### Results for crystals of space group R3m: minimum optical phonon frequency, band gap and maximum zone-centre phonon frequency without LO shift

The following table summarises minimum optical phonon frequency, band gap and maximum zone-centre phonon frequency without LO shift for 9 crystals of space group R3m. The values were computed in VASP 6.6.1 at the PBEsol level.

```
crystal,min. optical phonon at Γ (cm⁻¹),band gap (eV),"max. phonon at Γ, no LO shift (cm⁻¹)"
GaHgSbSe,28.53,0.0,227.2
MgGeN2,150.96,0.2,820.2
Mg2AsI,39.82,0.7,343.9
Ga3In2P5,42.94,0.8,372.7
ZnAlAsSe,61.84,1.3,363.6
In5SbP4,26.83,0.0,319.2
CaZn3O4,37.54,1.0,597.7
GaInAsN,70.77,0.0,542.0
Al4P3N,78.28,0.4,679.9
```

Values of the minimum optical phonon frequency range from 26.83 cm⁻¹ for In5SbP4 to 150.96 cm⁻¹ for MgGeN2. The maximum zone-centre phonon frequency without LO shift and the minimum optical phonon frequency tend to rise together, with a higher maximum zone-centre phonon frequency without LO shift usually accompanied by a higher minimum optical phonon frequency. One departure from this is found for CaZn3O4 compared with ZnAlAsSe. The maximum zone-centre phonon frequency without LO shift is higher for CaZn3O4 (597.7 cm⁻¹ against 363.6 cm⁻¹), but the minimum optical phonon frequency is lower (37.54 cm⁻¹ against 61.84 cm⁻¹). Averaged over the 3 crystals that contain nitrogen, the minimum optical phonon frequency is 100.00 cm⁻¹. For the remaining crystals the average is 39.58 cm⁻¹. These results do not show that every crystal listed can be made. Some of them exist only on paper.